### Films with (110) faces that contain aluminium: work function and density of states near the Fermi level

For 20 films with (110) faces that contain aluminium we calculated the work function and density of states near the Fermi level with PBEsol, using VASP, and the results are collected in the following table.

| crystal | crystal structure | film | work function (eV) | DOS within 0.2 eV of the Fermi level (states/eV per atom) |
|---|---|---|---|---|
| Al(110) | fcc | 7.1 Å | 4.02 | 0.400 |
| TiAl2Cu(110) | P4/mmm | 4.0 Å | 4.08 | 0.972 |
| TiAl(110) | – | 10 Å, Al at the surface | 4.10 | 0.892 |
| ScTaAlGa(110) | – | 7 Å, Al at the surface | 4.11 | 0.944 |
| MgAlPd2(110) | – | 9 Å, Mg at the surface | 4.13 | 0.336 |
| TiAlNi2(110) | – | 8 Å, Ti at the surface | 4.15 | 0.606 |
| AlWAs(110) | I4mm | 4.6 Å | 4.25 | 0.893 |
| Ti2AlMo(110) | Heusler | 4.4 Å | 4.27 | 1.574 |
| Al5NiAg2(110) | Pmm2 | 11.6 Å | 4.32 | 0.377 |
| Al4Pt(110) | I4/m | 4.4 Å | 4.51 | 0.570 |
| NbAlCo2(110) | P4/mmm | 7.8 Å | 4.52 | 1.068 |
| TaAlCo2(110) | P4/mmm | 5.9 Å | 4.53 | 0.770 |
| Al2Pt(110) | antifluorite | 10.4 Å | 4.55 | 0.458 |
| AlB3P4C8(110) | – | 11 Å, Al at the surface | 4.64 | 0.131 |
| AlRu(110) | CsCl type | 8.4 Å | 4.75 | 0.862 |
| Al2NiPt(110) | P4/mmm | 8.4 Å | 4.84 | 0.487 |
| Al3NiPtRh(110) | P4mm | 6.2 Å | 4.89 | 0.473 |
| AlCo2Rh(110) | Pmmm | 6.3 Å | 4.91 | 1.239 |
| AlInP2(110) | – | 8 Å, Al at the surface | 5.07 | 0.293 |
| AlNi2Pt(110) | – | 8 Å, Pt at the surface | 5.23 | 0.776 |

Knowing the work function of a crystal here tells us little about its density of states near the Fermi level. Taking only the 4 crystals that contain titanium, we get a mean work function of 4.15 eV. The other crystals give 4.58 eV.